Below are 12 vanadium-doped crystals with their distance to the site's neighbours and substitution energy. The values come from PET-OMat-S calculations run in UPET 0.3.1.

| crystal | crystal structure | defect | mean distance to neighbours (Å) | substitution energy (eV) |
|---|---|---|---|---|
| ZrTi5 | P-6m2 | V-doped, cell of 24 atoms | 2.9710 | 0.276 |
| MgTaZnRe | F-43m | V-doped, cell of 32 atoms | 2.7986 | 1.026 |
| ZrTiSi2 | Pmn2_1 | V-doped, cell of 32 atoms | 2.6179 | 0.915 |
| TaNb2P3 | P-6m2 | V-doped, cell of 24 atoms | 2.4880 | 0.679 |
| Si5Ge8Sn3 | Pmm2 | V-doped, cell of 32 atoms | 2.4848 | 1.742 |
| TiReSi | P-62m | V-doped, cell of 27 atoms | 2.4656 | 0.246 |
| WS2 | – | V-doped, sheet, cell of 36 atoms | 2.3737 | -0.440 |
| ZrHfTiN3 | P3m1 | V-doped, cell of 24 atoms | 2.2290 | 1.755 |
| TiTa3C4 | P4/mmm | V-doped, cell of 32 atoms | 2.2003 | 1.306 |
| HfTi2MoN4 | P3m1 | V-doped, cell of 32 atoms | 2.1743 | 0.781 |
| Si3N4 | P31c | V-doped, cell of 28 atoms | 1.8794 | 1.817 |
| Si3Ge3N8 | Cc | V-doped, cell of 28 atoms | 1.8563 | -0.800 |

- The substitution energy and the distance to the site's neighbours show no clear relation in this table.
- The mean distance to the site's neighbours is 2.0347 Å for the 4 crystals that contain nitrogen and 2.5500 Å for all others.
- The distance to the site's neighbours ranges from 1.8563 Å for V-doped Si3Ge3N8 to 2.9710 Å for V-doped ZrTi5.

These energies are for neutral defects. The pure elements serve as the source and sink of atoms.